Table of density and mean nearest-neighbour distance for crystals of space group P4/mmm

The density and mean nearest-neighbour distance of 15 crystals of space group P4/mmm are given below. These values come from calculations with PBE in CP2K 2026.2. Note on the mass column: it comes from the formula alone, not from the calculations.

```
crystal	density (g/cm³)	mean atomic mass (u)	mean nearest-neighbour distance (Å)
Sr2TaAlO6	6.46	48	2.0995
PtMo	15.59	146	2.7315
Re2MoO9	6.27	51	1.8719
IrMoO6	5.84	48	1.8969
GeAs	6.02	74	2.7102
TiNi	6.48	53	2.6088
LaYAl2O6	5.88	38	2.0261
NaBiS2	5.20	74	2.7894
ZnCdO2	7.14	52	2.2944
CaTi2PbO6	5.98	44	2.1153
Lu2YScO6	6.55	58	2.2609
BaPbSO2	6.36	82	2.5110
TiH2O	2.17	16	1.8462
SrCaCu2S4	3.73	48	2.5099
AlRu2Ge	9.10	75	2.6146
```

The mean nearest-neighbour distance ranges from 1.8462 Å for TiH2O to 2.7894 Å for NaBiS2. So NaBiS2 has the largest value, and TiH2O has the smallest. Compare any two crystals in the table. In most cases, the one with the higher mean atomic mass also has the larger mean nearest-neighbour distance. An exception to the trend: Re2MoO9 has a higher mean atomic mass than CaTi2PbO6 (51 u against 44 u), but a smaller mean nearest-neighbour distance (1.8719 Å against 2.1153 Å).